Below are density of states near the Fermi level, formation energy and mean nearest-neighbour distance of 13 crystals of space group C2/m that contain carbon. We calculated them with VASP 6.6.1 at the r2SCAN level.

| crystal | DOS within 0.2 eV of the Fermi level (states/eV per atom) | formation energy (eV/atom) | mean nearest-neighbour distance (Å) |
|---|---|---|---|
| Cr2Mo2C3 | 0.651 | 0.0122 | 2.00 |
| ZrVC2 | 0.433 | -0.6697 | 2.18 |
| Nb5C2N3 | 0.410 | -1.0097 | 2.19 |
| Ta6CN2 | 0.402 | -0.8656 | 2.18 |
| WCS | 0.382 | 0.2874 | 2.07 |
| Ta2VMoC4 | 0.358 | -0.4753 | 2.16 |
| TaNb4C5 | 0.335 | -0.7108 | 2.22 |
| Ta4VC5 | 0.327 | -0.6855 | 2.16 |
| Ta3WC4 | 0.295 | -0.4929 | 2.18 |
| Ta2CN | 0.289 | -0.9031 | 2.19 |
| Hf4CN3 | 0.253 | -1.8394 | 2.26 |
| Ta3Al2C5 | 0.164 | -0.3713 | 2.17 |
| HfTi3C4 | 0.127 | -1.0424 | 2.17 |

Where the formation energy is higher, the mean nearest-neighbour distance is usually smaller. An example against the trend: TaNb4C5 has a formation energy of -0.7108 eV/atom, HfTi3C4 one of -1.0424 eV/atom. The mean nearest-neighbour distance of TaNb4C5 is 2.22 Å, which is larger than 2.17 Å for HfTi3C4. Ta3WC4 and Ta4VC5 are another exception. Ta3WC4 has the higher formation energy, with -0.4929 eV/atom against -0.6855 eV/atom. Yet its mean nearest-neighbour distance is larger, with 2.18 Å against 2.16 Å.